For 13 crystals that contain scandium, we calculated the maximum zone-centre phonon frequency without LO shift, formation energy and volume per atom with PET-MAD-S 1.6 in UPET 0.3.1, and the results are gathered in the table below.

```
crystal                max. phonon at Γ, no LO shift (cm⁻¹)  formation energy (eV/atom)  volume per atom (Å³)
Ba6NaSc (P-6m2)                                         110                       0.201                 51.98
CsScI4 (Cmmm)                                           240                      −1.643                 49.97
Na3ScCl4F2 (I4/mmm)                                     553                      −2.539                 29.65
K4ScTaCl12 (R-3m)                                       373                      −2.113                 28.65
ScTlGe (half-Heusler)                                   157                       0.233                 25.51
YSc3N (Pm-3m)                                           326                      −0.683                 19.85
ScS (rock salt)                                         324                      −2.147                 17.70
ScRu (CsCl type)                                        207                      −0.570                 16.31
YSc4BN6 (P3m1)                                         1181                      −1.520                 13.68
Sc4N3F3 (C2)                                            681                      −2.797                 12.84
ScInN2 (P4/mmm)                                         518                      −1.049                 11.98
Sc3InN4 (P4/mmm)                                        623                      −1.640                 11.63
Sc2InB3N6 (Amm2)                                       1404                      −0.253                 10.38
```

There is a general tendency for the volume per atom to be smaller in crystals whose maximum zone-centre phonon frequency without LO shift is higher. Compare Na3ScCl4F2 with ScRu. Although the maximum zone-centre phonon frequency without LO shift of Na3ScCl4F2 (553 cm⁻¹) is higher than that of ScRu (207 cm⁻¹), the volume per atom of Na3ScCl4F2 (29.65 Å³) is larger than that of ScRu (16.31 Å³). The maximum zone-centre phonon frequency without LO shift ranges from 110 cm⁻¹ for Ba6NaSc up to 1404 cm⁻¹ for Sc2InB3N6.